For 8 crystals that contain sulfur, volume per atom, band gap and formation energy were calculated with r2SCAN in the unnamed plane-wave code and are tabulated below. Mean atomic masses are taken from the formulas rather than computed.

```
crystal              volume per atom (Å³)  band gap (eV)  mean atomic mass (u)  formation energy (eV/atom)
Pb5Te2Se2S (R3m)                     30.9           0.82                 148.1                     -0.6021
GaCd2AgSe2S2 (Fmm2)                  25.1           1.18                  78.1                     -0.6904
ZnCd3SeS3 (Imm2)                     24.6           1.50                  72.2                     -0.8303
Zn3Be2SeS4 (I-4m2)                   18.0           3.33                  42.1                     -1.0135
HfVS4 (P2_1/m)                       18.4           0.00                  59.6                     -1.2826
BaSnS2 (P2_1/c)                      29.7           1.99                  80.0                     -1.5270
Sc2SeS (R-3m)                        19.0           0.00                  50.2                     -2.0060
Ca6SeS5 (P-62m)                      23.9           2.95                  40.0                     -2.3570
```

Pb5Te2Se2S has the largest volume per atom (30.9 Å³), Zn3Be2SeS4 the smallest (18.0 Å³). A larger volume per atom tends to go with a higher mean atomic mass. Compared with HfVS4, Ca6SeS5 has a larger volume per atom, 23.9 Å³ against 18.4 Å³, but a lower mean atomic mass, 40.0 u against 59.6 u.